We ran MACE-MPA-0 calculations in MACE 0.3.16 for 11 crystals that contain zinc, and the table shows the resulting shear modulus, elastic constant C11 and Debye temperature. Unlike the other columns, the mean atomic mass is worked out from the formula alone.

```
crystal        structure  shear modulus (GPa)  C11 (GPa)  elastic Debye temperature (K)  mean atomic mass (u)
ZnSiO3               R3c                  126     451.50                            777                 28.29
MgHfZnSiO6            R3                   70     310.39                            507                 39.23
LiZnN       half-Heusler                   81     256.56                            627                 28.78
ZnGeSn2O6             R3                   47     210.65                            393                 47.14
Zn4CuO5              R3m                   33     189.99                            358                 40.51
ZnPbBi2O6             R3                   21     153.85                            210                 78.65
MgZn2Se3           P-3m1                   35     117.76                            311                 65.33
Ca3ZnO4            P-43m                   23      91.14                            357                 31.20
Zn5HgTeS5           P3m1                   19      84.55                            233                 67.95
YZn            CsCl type                   31      83.08                            275                 77.14
Zn2TeSe             P3m1                   22      79.70                            227                 84.33
```

On the whole, Debye temperature and shear modulus rise together here: a higher Debye temperature usually comes with a higher shear modulus. An example that goes the other way: the Debye temperature of Zn4CuO5 (358 K) is higher than that of MgZn2Se3 (311 K), and still Zn4CuO5 has a lower shear modulus, 33 GPa compared with 35 GPa. If you sort by shear modulus, ZnSiO3 comes out on top with 126 GPa, while Zn5HgTeS5 sits at the bottom with 19 GPa.